This table summarises the longitudinal speed of sound, elastic constant C11 and Young's modulus of 8 crystals of space group P3m1. The values are not measured but were calculated with Stillinger-Weber in LAMMPS.

| crystal | longitudinal speed of sound (km/s) | C11 (GPa) | Young's modulus (GPa) |
|---|---|---|---|
| Zn6TeS5 | 5.846 | 178.91 | 91 |
| Zn5CdSeS5 | 5.267 | 124.65 | 84 |
| Cd6TeS5 | 4.582 | 109.30 | 89 |
| Zn2Cd2TeSe2S | 4.495 | 114.77 | 83 |
| ZnCdSe2 | 4.250 | 112.25 | 77 |
| Cd5Hg3SeS7 | 4.201 | 109.02 | 84 |
| Zn5CdTe5S | 3.957 | 87.17 | 60 |
| Hg6TeS5 | 3.405 | 91.08 | 56 |

Within this set, the highest longitudinal speed of sound belongs to Zn6TeS5 (5.846 km/s), while the lowest longitudinal speed of sound is found for Hg6TeS5 (3.405 km/s). As a rule, though with some exceptions, the crystals with a higher elastic constant C11 are also those with a higher longitudinal speed of sound. Zn2Cd2TeSe2S departs from this tendency. Its elastic constant C11 is higher than that of Cd6TeS5 (114.77 GPa against 109.30 GPa), yet its longitudinal speed of sound is lower (4.495 km/s against 4.582 km/s).